The table lists the longitudinal speed of sound and elastic constant C33 of 12 crystals that contain palladium, which we calculate with PET-OMat-S in UPET 0.3.1.

| crystal | longitudinal speed of sound (km/s) | C33 (GPa) |
|---|---|---|
| Al2AgPdSn2 (P-6m2) | 3.448 | 69.43 |
| LaPd2Si (R-3m) | 3.940 | 111.51 |
| Mn3Pd3AsP2 (P-6) | 4.065 | 125.79 |
| ZrInAuPd (P4mm) | 3.309 | 129.21 |
| Ag2Au3Pd4Sn3 (P-3m1) | 3.168 | 141.30 |
| CaZn2Pd3 (P6/mmm) | 4.516 | 186.65 |
| Pd3Pt3Si2Ge (P-62m) | 4.398 | 205.92 |
| MnFe3Co2Pd2 (P4mm) | 5.338 | 223.08 |
| Fe5Co3Pd2 (P4/mmm) | 5.418 | 229.67 |
| NiPd2RuGe2 (P-4m2) | 4.601 | 269.51 |
| Fe4Ni2PdPt (P4/mmm) | 5.098 | 286.08 |
| FePd (R-3m) | 4.984 | 311.38 |

The longitudinal speed of sound reaches its maximum for Fe5Co3Pd2 (5.418 km/s) and its minimum for Ag2Au3Pd4Sn3 (3.168 km/s). A higher elastic constant C33 tends to go with a higher longitudinal speed of sound in this set.

One exception involves Ag2Au3Pd4Sn3 and LaPd2Si. The elastic constant C33 of Ag2Au3Pd4Sn3 is higher (141.30 GPa against 111.51 GPa), but its longitudinal speed of sound is lower (3.168 km/s against 3.940 km/s). The mean longitudinal speed of sound reaches 5.210 km/s among the 4 crystals that contain iron and 3.931 km/s among the rest.

Some of these crystals exist only on paper, and calculations like these do not reveal whether every one of them can be made.